**Calculated density, minimum direct gap and lattice parameter a for crystals of space group I-42m that contain sulfur**

This table covers 8 crystals of space group I-42m that contain sulfur. The columns give density, minimum direct gap and lattice parameter a, calculated with PBE using VASP.

```json
[
  {"crystal": "ZnAg2SiS4", "density (g/cm³)": 4.27, "minimum direct gap (eV)": 1.232, "a (Å)": 5.324},
  {"crystal": "Li2ZnSnS4", "density (g/cm³)": 3.13, "minimum direct gap (eV)": 1.765, "a (Å)": 5.472},
  {"crystal": "NaMn2InS4", "density (g/cm³)": 3.27, "minimum direct gap (eV)": 1.849, "a (Å)": 5.836},
  {"crystal": "HfAg4S4", "density (g/cm³)": 5.76, "minimum direct gap (eV)": 1.572, "a (Å)": 6.116},
  {"crystal": "Zr2HfTiS8", "density (g/cm³)": 4.49, "minimum direct gap (eV)": 0.739, "a (Å)": 6.190},
  {"crystal": "KAg2PS4", "density (g/cm³)": 3.67, "minimum direct gap (eV)": 2.036, "a (Å)": 6.613},
  {"crystal": "K3PS4", "density (g/cm³)": 1.66, "minimum direct gap (eV)": 2.641, "a (Å)": 6.835},
  {"crystal": "KNa2PS4", "density (g/cm³)": 1.97, "minimum direct gap (eV)": 2.640, "a (Å)": 7.081}
]
```

Sorting by the minimum direct gap roughly sorts the crystals by the density in reverse. KAg2PS4 and Li2ZnSnS4 go against the tendency. The minimum direct gap is larger for KAg2PS4, at 2.036 eV against 1.765 eV. Its density is still higher, at 3.67 g/cm³ against 3.13 g/cm³.